Density, transverse speed of sound and band gap in crystals that contain nitrogen, computed values

The table lists 18 crystals that contain nitrogen. For each one it gives the density, transverse speed of sound and band gap. All values were calculated with PBEsol in Quantum ESPRESSO.

```json
[
  {"crystal": "Ca6SiGeN2 (Fm-3m)", "density (g/cm³)": 2.9, "transverse speed of sound (km/s)": 3.8, "band gap (eV)": 0.0},
  {"crystal": "TaV2N3 (P-6m2)", "density (g/cm³)": 9.8, "transverse speed of sound (km/s)": 5.2, "band gap (eV)": 0.0},
  {"crystal": "Ba2HN (R-3m)", "density (g/cm³)": 5.2, "transverse speed of sound (km/s)": 2.0, "band gap (eV)": 0.9},
  {"crystal": "Y2ScInN4 (P2/m)", "density (g/cm³)": 6.2, "transverse speed of sound (km/s)": 4.2, "band gap (eV)": 0.7},
  {"crystal": "Zr2HfN3 (I4/mmm)", "density (g/cm³)": 9.6, "transverse speed of sound (km/s)": 4.1, "band gap (eV)": 0.0},
  {"crystal": "Al2GaAs2N (I-4m2)", "density (g/cm³)": 4.5, "transverse speed of sound (km/s)": 3.3, "band gap (eV)": 0.0},
  {"crystal": "ScAlIn2N4 (R3m)", "density (g/cm³)": 6.7, "transverse speed of sound (km/s)": 4.2, "band gap (eV)": 1.5},
  {"crystal": "TaW2N3 (R32)", "density (g/cm³)": 16.0, "transverse speed of sound (km/s)": 3.6, "band gap (eV)": 0.0},
  {"crystal": "Zr4PN3 (Pm-3m)", "density (g/cm³)": 6.8, "transverse speed of sound (km/s)": 4.4, "band gap (eV)": 0.0},
  {"crystal": "ScAl2InN4 (I-4)", "density (g/cm³)": 4.5, "transverse speed of sound (km/s)": 4.0, "band gap (eV)": 2.5},
  {"crystal": "LiFeN (P6_3mc)", "density (g/cm³)": 4.1, "transverse speed of sound (km/s)": 3.4, "band gap (eV)": 0.2},
  {"crystal": "Au4BrN (P-43m)", "density (g/cm³)": 11.1, "transverse speed of sound (km/s)": 0.5, "band gap (eV)": 1.0},
  {"crystal": "Ta2MoN3 (P-6m2)", "density (g/cm³)": 13.3, "transverse speed of sound (km/s)": 3.9, "band gap (eV)": 0.0},
  {"crystal": "AlGa3In2N6 (P31m)", "density (g/cm³)": 6.1, "transverse speed of sound (km/s)": 3.7, "band gap (eV)": 1.2},
  {"crystal": "Y2ScAlN4 (R-3m)", "density (g/cm³)": 5.3, "transverse speed of sound (km/s)": 4.7, "band gap (eV)": 0.2},
  {"crystal": "Y2ScN3 (Immm)", "density (g/cm³)": 5.5, "transverse speed of sound (km/s)": 4.9, "band gap (eV)": 0.0},
  {"crystal": "Al2BN3 (P3m1)", "density (g/cm³)": 3.3, "transverse speed of sound (km/s)": 5.8, "band gap (eV)": 3.0},
  {"crystal": "Ta2VN3 (R32)", "density (g/cm³)": 12.7, "transverse speed of sound (km/s)": 4.4, "band gap (eV)": 0.0}
]
```

Al2BN3 has the highest transverse speed of sound in the table, with 5.8 km/s. Au4BrN has the lowest transverse speed of sound, with 0.5 km/s. The transverse speed of sound does not tell you much about the band gap here. We see no clear trend.